## Volume per atom, minimum optical phonon frequency and density of crystals of space group P3m1

For 12 crystals of space group P3m1 we have calculated the volume per atom, minimum optical phonon frequency and density with CHGNet 0.3.0, using the chgnet package, and the results are collected in the following table. The mean atomic mass needs no calculation of this kind, since the formula determines it.

```
crystal      mean atomic mass (u)  volume per atom (Å³)  min. optical phonon at Γ (cm⁻¹)  density (g/cm³)
Si3Ge                        39.2                 21.22                             94.6            3.070
Al2SbP                       51.7                 24.47                             69.6            3.507
AlGa2P3                      43.2                 20.86                             55.8            3.441
AlGaSbAs                     73.3                 26.34                             38.0            4.624
Zn4SeS3                      54.6                 21.02                             36.6            4.312
Cd5CoO6                      59.7                 16.25                             30.2            6.104
GaInSbAs                     95.3                 29.82                             23.1            5.307
MgZn5Te3Se3                  80.9                 27.17                             11.0            4.945
Mg2Co3GeO6                   32.8                 10.34                           −100.9            5.272
MgCd3Sn4O8                   60.3                 17.05                           −135.4            5.869
MgGeO2                       32.2                 14.91                           −166.2            3.591
ZrHfVO6                      46.3                 10.52                           −189.2            7.310
```

Of all the crystals in the table, GaInSbAs has the largest volume per atom, 29.82 Å³, and Mg2Co3GeO6 the smallest, 10.34 Å³. On the whole, the mean atomic mass is higher where the volume per atom is larger. This is a tendency, not a strict law. Si3Ge is an exception: its volume per atom is larger than that of Cd5CoO6 (21.22 Å³ against 16.25 Å³), yet its mean atomic mass is lower, 39.2 u against 59.7 u. Al2SbP and MgCd3Sn4O8 also do not follow the tendency. With 24.47 Å³, the volume per atom of Al2SbP is larger than the 17.05 Å³ of MgCd3Sn4O8, while the mean atomic mass of Al2SbP, 51.7 u, is lower than that of MgCd3Sn4O8, 60.3 u. The 5 crystals that contain oxygen have a mean volume per atom of 13.81 Å³, the others one of 24.41 Å³. In the table, a negative frequency denotes an imaginary one. Its presence tells us that the structure is not stable in the form considered here.